The band gaps of 9 crystals of space group I-4m2 were obtained from WC calculations run in FLEUR MaX-R8.1, and the results are tabulated here. The calculations used structures previously relaxed with PBEsol. The mean atomic mass in the table was not a result of the calculations but followed from the formula. These calculations did not establish that all of the crystals can be made. Some of them have been described only on paper.

```
crystal,band gap (eV),mean atomic mass (u)
InGeBiTe4,0.00,130
AlCoCuIr,0.00,85
BaGaCuP2,0.00,67
In3SbP2,0.00,88
Ga3SbP2,0.41,65
Al2BP3,0.74,26
AlGa2As3,0.78,65
Al3SbP2,0.91,44
Al2InP3,1.46,44
```

Crystals with a larger band gap mostly had a lower mean atomic mass. The tendency did not hold for Al3SbP2 and Al2BP3. Al3SbP2 had a band gap of 0.91 eV and a mean atomic mass of 44 u, while Al2BP3 had 0.74 eV and 26 u, so the larger band gap came with the higher mean atomic mass.